The table below lists the density of states near the Fermi level and maximum atomic spin moment of 12 point defects in crystals that contain boron, all calculated with PBE in VASP 6.6.1.

```
crystal    crystal structure                                           defect  DOS within 0.4 eV of the Fermi level (states/eV per atom)  max. spin moment of an atom (μB)
Mn2Co21B6              Fm-3m      Co vacancy (12-fold site), cell of 28 atoms                                                      1.125                             2.839
AlFe2B2                 Cmmm              Fe-on-Al antisite, cell of 25 atoms                                                      0.511                             2.603
MnB2                  P6/mmm                 B interstitial, cell of 25 atoms                                                      0.358                             2.295
FeCo3B2                 Fmm2                       Cu-doped, cell of 36 atoms                                                      0.907                             2.203
TiMn2B6                 R-3m                 H interstitial, cell of 37 atoms                                                      0.443                             1.983
Co23B6                 Fm-3m                 C interstitial, cell of 30 atoms                                                      1.081                             1.948
VFeB2                   Amm2                       Cu-doped, cell of 28 atoms                                                      0.557                             1.644
FeB                     Pnma                                         12.5% Co                                                      0.775                             1.325
FeNiB2                Pmn2_1                                         12.5% Mn                                                      0.535                             1.129
Co2B                  I4/mcm                                          12.5% C                                                      1.035                             1.081
Nb3B4                   Immm  16.7% Cr, −2% biaxial strain in the (001) plane                                                      0.358                             1.054
Zr2CrB2               P4/mbm                        V-doped, cell of 30 atoms                                                      0.663                             0.818
```

Although the H interstitial in TiMn2B6 and the C interstitial in Co23B6 share practically the same maximum atomic spin moment (1.983 μB, 1.948 μB), their densities of states near the Fermi level of 0.443 states/eV per atom and 1.081 states/eV per atom are clearly apart. In this table there is no clear relation between the maximum atomic spin moment and the density of states near the Fermi level. The 4 crystals that contain cobalt have a mean density of states near the Fermi level of 1.037 states/eV per atom, while the others average 0.525 states/eV per atom.